**Calculated maximum atomic spin moment, surface energy and work function, films with (110) faces**

Below are maximum atomic spin moment, surface energy and work function for 9 films with (110) faces. All numbers come from our own PBEsol calculations in VASP 6.6.1.

\begin{tabular}{lrrrrr}
\hline
crystal & crystal structure & film & max. spin moment of an atom (μB) & surface energy (J/m²) & work function (eV) \\
\hline
FeCo2Ni3(110) & P4mm & 3.5 Å & 2.9 & 2.7 & 4.83 \\
MnAl2Co(110) & P4/mmm & 7.9 Å & 2.8 & 2.3 & 4.77 \\
MnRh2Ge(110) & Heusler & 4.3 Å & 3.8 & 1.7 & 4.71 \\
Fe3Ni2(110) & C2/m & 3.8 Å & 2.8 & 2.8 & 4.62 \\
TiMnRhGe(110) & F-43m & 12.6 Å & 2.8 & 2.2 & 4.46 \\
LiMnPd2(110) & Heusler & 8.5 Å & 4.0 & 1.4 & 4.17 \\
MnTe(110) & rock salt & 5.9 Å & 4.1 & 0.7 & 4.11 \\
Ti2ZnAg(110) & P4/mmm & 4.0 Å & 0.8 & 1.7 & 4.03 \\
La2Co3(110) & Cmce & 6.4 Å & 1.3 & 1.4 & 3.09 \\
\hline
\end{tabular}

The surface energy spans from 0.7 J/m² for MnTe(110) to 2.8 J/m² for Fe3Ni2(110). The work function and the surface energy tend to rise together here: a larger work function usually comes with a higher surface energy.

Compare MnAl2Co(110) with Fe3Ni2(110): the work function of MnAl2Co(110) is larger (4.77 eV against 4.62 eV), and still its surface energy is lower, at 2.3 J/m² against 2.8 J/m². One more counterexample comes from LiMnPd2(110) and Ti2ZnAg(110). For work function, we get 4.17 eV for LiMnPd2(110) and 4.03 eV for Ti2ZnAg(110). For surface energy, we get 1.4 J/m² for LiMnPd2(110) and 1.7 J/m² for Ti2ZnAg(110). So LiMnPd2(110) has the larger work function but the lower surface energy.